**Crystals of space group C222 that contain oxygen: band gap, lattice parameter b and lattice parameter a**

This table collects band gap, lattice parameter b and lattice parameter a for 11 crystals of space group C222 that contain oxygen, each calculated with PBE in Quantum ESPRESSO. With PBE, calculated band gaps tend to fall below measured values.

| crystal | band gap (eV) | b (Å) | a (Å) |
|---|---|---|---|
| HfTi2O6 | 3.7 | 10.3674 | 5.816 |
| HfV2O6 | 0.0 | 10.2994 | 5.646 |
| Ge2SnO6 | 2.4 | 9.8866 | 5.537 |
| HfNbGe2O8 | 0.0 | 10.1985 | 5.505 |
| Ti3TaO8 | 0.0 | 9.7135 | 5.473 |
| Ti3NbO8 | 0.0 | 9.7246 | 5.466 |
| Ti3VO8 | 0.0 | 9.5982 | 5.360 |
| HfTiGe2O8 | 3.0 | 10.0009 | 5.355 |
| TiSi2O6 | 4.1 | 9.4869 | 5.179 |
| ZrSi3O8 | 4.3 | 9.1416 | 5.150 |
| Si2CO6 | 5.9 | 8.1793 | 4.925 |

Crystals with a larger lattice parameter b mostly have a larger lattice parameter a as well. The trend does not hold for HfTiGe2O8 and Ti3TaO8. Although the lattice parameter b of HfTiGe2O8 is larger (10.0009 Å versus 9.7135 Å), its lattice parameter a is smaller (5.355 Å versus 5.473 Å). A mean lattice parameter a of 5.085 Å holds for the 3 crystals that contain silicon, against 5.520 Å for the rest.